### Crystals of space group P6/mmm: elastic constant C13 and mean nearest-neighbour distance

Here are 11 crystals of space group P6/mmm with their elastic constant C13 and mean nearest-neighbour distance. The values were calculated with PBEsol, using the unnamed plane-wave code.

```
crystal    C13 (GPa)  mean nearest-neighbour distance (Å)
ThRu3Si2      177.94                                 2.54
YIr5          168.38                                 2.68
ThLaRu6B4     156.08                                 2.33
Al2Mo          79.80                                 2.58
Al3Mo4        114.78                                 2.55
Ta4Cu3        109.12                                 2.55
GaRu3Ge2      118.90                                 2.54
ThCu2          79.78                                 2.68
SrGa2Ir3      130.38                                 2.64
LaPd2Si3       91.58                                 2.65
Mn3ZnGe2       55.95                                 2.46
```

With a mean nearest-neighbour distance of 2.54 Å, ThRu3Si2 is very close to Al3Mo4 at 2.55 Å. Even so, the elastic constant C13 of ThRu3Si2 is 177.94 GPa, clearly apart from the 114.78 GPa of Al3Mo4. There is no clear pattern linking the mean nearest-neighbour distance to the elastic constant C13 in these data.